Using SevenNet-l3i5 as implemented in SevenNet, we computed the density and minimum optical phonon frequency of 10 crystals that contain oxygen, and the table shows them side by side.

```
crystal,density (g/cm³),min. optical phonon at Γ (cm⁻¹)
Hf2SnPbO6 (Amm2),8.88,-104
SiGePb2O8 (C2/m),7.66,63
TaAlSn2O6 (P4/mmm),7.26,-127
TiTaO4 (I-4m2),6.41,98
NaLaRu2O6 (P4/mmm),6.15,-75
Mg3HfSn2O9 (P4/mmm),5.31,-274
LaYSc2O6 (P4/mmm),5.18,-204
RbKNb2O6 (P4/mmm),4.98,-241
CaZn5O6 (P-4m2),4.86,51
Ca2NiCuO6 (P4/mmm),4.52,-85
```

Knowing the density of a crystal here says little about its minimum optical phonon frequency. Ca2NiCuO6 has the lowest density in the set, 4.52 g/cm³, while that of Hf2SnPbO6 is the highest, at 8.88 g/cm³. In the table, negative phonon frequencies stand for imaginary ones. An imaginary frequency means the structure is not stable in this form.